### Results for crystals of three elements: elastic constant C33, elastic constant C11, density and minimum optical phonon frequency

The table lists elastic constant C33, elastic constant C11, density and minimum optical phonon frequency for 7 crystals of three elements. All values were calculated with PET-OMat-S in UPET 0.3.1.

```
crystal	C33 (GPa)	C11 (GPa)	density (g/cm³)	min. optical phonon at Γ (cm⁻¹)
CdSnSb2 (P3m1)	59.93	56.9	5.40	24.6
KPb2Br5 (I4/mcm)	16.65	28.1	5.22	19.7
Co3Pd3Pt2 (P4mm)	241.27	235.0	13.28	77.2
Cu6AsP3 (R-3m)	127.74	136.7	5.70	19.5
ZrTaGe2 (R-3m)	150.65	185.2	8.97	119.8
Zn5Te2S3 (I-4m2)	75.94	101.8	4.76	44.5
Ta2CrC3 (P-3m1)	393.94	492.1	11.94	87.7
```

Of all crystals listed, Co3Pd3Pt2 has the highest density (13.28 g/cm³) and Zn5Te2S3 the lowest (4.76 g/cm³). The density and the elastic constant C33 tend to increase together in this table. An exception: CdSnSb2 has a higher density than Zn5Te2S3 (5.40 g/cm³ against 4.76 g/cm³), yet its elastic constant C33 of 59.93 GPa is lower than the 75.94 GPa of Zn5Te2S3.